In the table that follows, each of 15 point defects in crystals that contain titanium is listed with its density of states near the Fermi level and distance to the site's neighbours, as calculated in CP2K 2026.2 with rev-vdW-DF2.

```
crystal     crystal structure                      defect  DOS within 0.4 eV of the Fermi level (states/eV per atom)  mean distance to neighbours (Å)
TiWSe4                  P-6m2  Nb-doped, cell of 24 atoms                                                      0.445                           2.6115
YTiSi                  P4/nmm                       25% V                                                      1.039                           2.7342
TiTaSiGe                 Pmm2                      25% Al                                                      0.517                           2.8266
TiS2                CdI2 type  Al-doped, cell of 27 atoms                                                      0.190                           2.4107
TiSi                     Cmmm                      25% Hf                                                      0.615                           2.8153
TiNbPb2O6                Pmm2                     16.7% N                                                      0.001                           2.2704
HfTi3N2                  Amm2                    8.33% Sn                                                      0.536                           2.4119
Ti2O3                    R-3c                     16.7% F                                                      0.425                           2.2596
HfTi4CN4                  R3m                      25% Se                                                      0.426                           2.6675
ZrTiAl2Sb2               F222                      25% As                                                      0.471                           3.1266
HfTi2N3                  Immm                     6.67% P                                                      0.433                           2.3626
ZrTi3NbN5                I4mm                       10% S                                                      0.429                           2.5536
TiSnSe2S2                P2/m  Al-doped, cell of 24 atoms                                                      0.320                           2.4976
ZrTiPt2Te8               P2/m                    6.25% Bi                                                      0.476                           2.8153
TiSiGe                   Imm2                      20% Al                                                      0.599                           2.8011
```

The density of states near the Fermi level is highest for YTiSi with 25% V, at 1.039 states/eV per atom, and lowest for TiNbPb2O6 with 16.7% N, at 0.001 states/eV per atom. Broadly speaking, the crystals with a larger distance to the site's neighbours are also those with a higher density of states near the Fermi level, though the link is a tendency rather than a rule.

A case that runs against it is ZrTiAl2Sb2 with 25% As, whose distance to the site's neighbours of 3.1266 Å exceeds the 2.7342 Å of YTiSi with 25% V, while its density of states near the Fermi level of 0.471 states/eV per atom is lower than the value for YTiSi with 25% V, 1.039 states/eV per atom. Likewise, HfTi4CN4 with 25% Se has a larger distance to the site's neighbours than HfTi3N2 with 8.33% Sn (2.6675 Å versus 2.4119 Å), but its density of states near the Fermi level is lower, with 0.426 states/eV per atom for HfTi4CN4 with 25% Se compared with 0.536 states/eV per atom for HfTi3N2 with 8.33% Sn. If we split the table, the 4 crystals that contain silicon come to a mean density of states near the Fermi level of 0.693 states/eV per atom, and the remaining ones to 0.377 states/eV per atom.